# Poisson's ratio and effective electron mass of crystals of space group P4/mmm

Each row is one of 13 crystals of space group P4/mmm. The columns give the Poisson's ratio and effective electron mass. These are calculated values, obtained with PBEsol in VASP 6.6.1. Whether a crystal can be made is not shown by these calculations. Some entries are known only in theory.

| crystal | Poisson's ratio | electron mass (mₑ) |
|---|---|---|
| K2TaSbO6 | 0.222 | 0.230 |
| K2TaNbO6 | 0.239 | 0.385 |
| BaSrHf2O6 | 0.247 | 0.456 |
| Rb2PdBr4 | 0.250 | 0.836 |
| Rb4KNaAu2O2 | 0.256 | 0.329 |
| CaTaNO2 | 0.260 | 0.356 |
| Lu2ScAlO6 | 0.264 | 0.463 |
| CsCd4P3 | 0.273 | 0.250 |
| BaZr2PbO6 | 0.277 | 0.911 |
| K2ICl | 0.278 | 0.379 |
| KLaZr2O6 | 0.279 | 0.558 |
| CaHf2PbO6 | 0.297 | 0.623 |
| CsPbBrCl2 | 0.324 | 0.200 |

CsPbBrCl2 has the highest Poisson's ratio in the table, 0.324. K2TaSbO6 has the lowest Poisson's ratio, 0.222. The effective electron mass does not follow the Poisson's ratio in any clear way in these data.